Listed here are band gaps for 12 crystals that contain nitrogen. They were obtained from calculations with SIESTA at the AM05 level. The crystal structures had been relaxed with PBE before these calculations. Unlike the other columns, the mean atomic mass is obtained from the formula and not computed.

| crystal | structure | mean atomic mass (u) | band gap (eV) |
|---|---|---|---|
| MoN | WC type | 55.0 | 0.0 |
| ZrTiNb2N4 | C2/m | 47.6 | 0.0 |
| AlGaAsN | P3m1 | 46.4 | 0.0 |
| Hf4C3N | R-3m | 95.5 | 0.0 |
| AlGaInN3 | P3m1 | 42.3 | 0.9 |
| InAlN2 | P4/nmm | 42.5 | 1.5 |
| Si5PbN8 | Pm | 32.8 | 1.6 |
| ZrSi5N8 | Pm | 24.6 | 2.4 |
| Sc3Al2BN6 | P3m1 | 23.6 | 2.7 |
| AlGaBN3 | P3m1 | 24.9 | 3.1 |
| Si2GeN4 | Pm | 26.4 | 3.6 |
| Al3BN4 | Pm | 18.5 | 4.2 |

- Crystals with a higher mean atomic mass tend to have a smaller band gap, though not in every case.
- The tendency does not hold for Si2GeN4 compared with ZrSi5N8. With a higher mean atomic mass (26.4 u, against 24.6 u for ZrSi5N8), Si2GeN4 has a larger band gap, 3.6 eV against 2.4 eV.
- For the 3 crystals in the table that contain boron, the band gap averages 3.3 eV. The remaining crystals average 1.1 eV.

With AM05, calculated band gaps are typically smaller than measured ones.